Below are calculated values of the outward shift of the neighbours and defect formation energy for 11 aluminium vacancies. The method is SevenNet-0, and the program is SevenNet.

| crystal | crystal structure | defect | mean outward shift of neighbours (Å) | defect formation energy (eV) |
|---|---|---|---|---|
| ZnAl2Se4 | I-4 | Al vacancy (site 1 of 2), cell of 34 atoms | -0.301 | 4.380 |
| AlGa2P3 | I-4m2 | Al vacancy, cell of 29 atoms | -0.296 | 3.409 |
| AlInP2 | P-4m2 | Al vacancy, cell of 31 atoms | -0.257 | 3.204 |
| GaAlAs2 | P3m1 | Al vacancy (site 3 of 3), cell of 35 atoms | -0.249 | 2.578 |
| Al8GaInAs10 | Cm | Al vacancy (site 3 of 8), cell of 39 atoms | -0.241 | 2.384 |
| Al3Ru2 | I4/mmm | Al vacancy (next to 9 Al and 5 Ru), cell of 24 atoms | -0.049 | 2.587 |
| AlPtMo6 | Pm-3 | Al vacancy, cell of 31 atoms | -0.028 | 3.146 |
| TiAl2 | I4_1/amd | Al vacancy (next to 8 Al and 4 Ti), cell of 23 atoms | -0.013 | 0.932 |
| AlF3 | Cmcm | Al vacancy (site 2 of 2), cell of 23 atoms | -0.012 | 3.436 |
| Al3GaO6 | R3 | Al vacancy (site 2 of 3), cell of 39 atoms | 0.174 | 11.364 |
| Al3InO6 | R3 | Al vacancy (site 3 of 3), cell of 39 atoms | 0.183 | 10.704 |

At the top of the range in outward shift of the neighbours stands the Al vacancy in Al3InO6, with 0.183 Å. At the bottom stands the Al vacancy in ZnAl2Se4, with -0.301 Å. No clear link between the defect formation energy and the outward shift of the neighbours can be seen here. The defect formation energy is almost equal for the Al vacancy in AlGa2P3 (3.409 eV) and the Al vacancy in AlF3 (3.436 eV). The outward shift of the neighbours, however, is -0.296 Å for the Al vacancy in AlGa2P3 and -0.012 Å for the Al vacancy in AlF3.

The pure elements serve as the source and sink of atoms. The defects themselves are neutral.